Calculated values of ionisation energy, electron affinity and minimum direct gap are tabulated for 10 films with (10-10) faces. The method is LDA and the program GPAW.

```
crystal         crystal structure                     film  ionisation energy (eV)  electron affinity (eV)  minimum direct gap (eV)
SiGe3(10-10)               P6_3mc          6.8 Å, H-capped                     4.7                   3.680                      1.0
Al4As3N(10-10)                  –   14 Å, N at the surface                     4.9                   3.977                      1.0
GeSn(10-10)              wurtzite          3.7 Å, H-capped                     4.9                   3.664                      1.3
SiC(10-10)                 P6_3mc         10.7 Å, H-capped                     5.1                   2.639                      2.5
K2BrCl(10-10)                R-3m                    7.6 Å                     5.2                   2.622                      2.6
AlAs(10-10)              wurtzite                   13.8 Å                     5.5                   4.118                      1.6
CdSe(10-10)                     –  11 Å, Se at the surface                     5.8                   4.749                      1.0
AlP(10-10)               wurtzite                    6.7 Å                     5.9                   4.182                      2.1
ZnS(10-10)               wurtzite                    9.7 Å                     6.1                   3.798                      2.3
Cs2ZrF6(10-10)              P-3m1                   16.1 Å                     7.6                   0.741                      6.9
```

The minimum direct gap tends to fall as the electron affinity rises. AlP(10-10) and SiGe3(10-10) go against this: AlP(10-10) has the larger electron affinity (4.182 eV against 3.680 eV), yet its minimum direct gap is larger (2.1 eV against 1.0 eV). The tendency also fails for ZnS(10-10) and GeSn(10-10). Although ZnS(10-10) has the larger electron affinity of the two (3.798 eV, against 3.664 eV for GeSn(10-10)), its minimum direct gap is larger: 2.3 eV as opposed to 1.3 eV.